Below are the density and mean nearest-neighbour distance of 10 crystals of three elements. We calculated them with PBEsol, using VASP 6.6.1. Bear in mind that the mean atomic mass is not a computed value. The formula fixes it.

| crystal | density (g/cm³) | mean atomic mass (u) | mean nearest-neighbour distance (Å) |
|---|---|---|---|
| AlIn3P4 (Amm2) | 4.274 | 61.92 | 2.4547 |
| Al2CoNi (P4/mmm) | 6.180 | 42.90 | 2.4647 |
| Sc3TaO7 (C222_1) | 5.587 | 38.89 | 2.0155 |
| ZrTi3Se8 (P-4m2) | 5.348 | 72.22 | 2.5218 |
| HfTiO4 (C2) | 6.377 | 48.39 | 1.9383 |
| ZnCS3 (R-3c) | 3.449 | 34.71 | 1.8611 |
| AlPd6Bi (P4/mmm) | 11.706 | 109.31 | 2.7314 |
| ZrNbH4 (R-3m) | 6.271 | 31.36 | 1.9711 |
| TaNbAl6 (C2) | 5.789 | 54.47 | 2.7033 |
| BaCu2S3 (Cmcm) | 5.014 | 60.10 | 2.4204 |

Crystals with a larger mean nearest-neighbour distance tend to have a higher mean atomic mass as well. The rule is not strict. Compare Al2CoNi and BaCu2S3. Al2CoNi has the larger mean nearest-neighbour distance, 2.4647 Å against 2.4204 Å. But its mean atomic mass, 42.90 u, is lower than the 60.10 u of BaCu2S3. AlPd6Bi has the largest mean nearest-neighbour distance in the table, at 2.7314 Å. ZnCS3 has the smallest mean nearest-neighbour distance, at 1.8611 Å.